The table below gives the calculated elastic constant C12 and volume per atom of 8 crystals of space group P4/mmm, obtained with MACE-MPA-0 in MACE.

```
crystal,C12 (GPa),volume per atom (Å³)
HgCdTe2,36,29.40
MnFe2Co2Ni,165,11.82
ZrZn4Sb2As2,36,22.85
Ti2NbRu3,123,15.04
AlCu2Mo,164,13.26
MnCo2Ni2W5,328,13.33
Tl2ICl,16,41.08
Co3Ni,89,10.93
```

Tl2ICl has the largest volume per atom in the table (41.08 Å³), and Co3Ni the smallest volume per atom (10.93 Å³). Crystals with a higher elastic constant C12 tend to have a smaller volume per atom. Not every pair fits. MnCo2Ni2W5 has an elastic constant C12 of 328 GPa and Co3Ni one of 89 GPa, yet the volume per atom of MnCo2Ni2W5 (13.33 Å³) is larger than that of Co3Ni (10.93 Å³).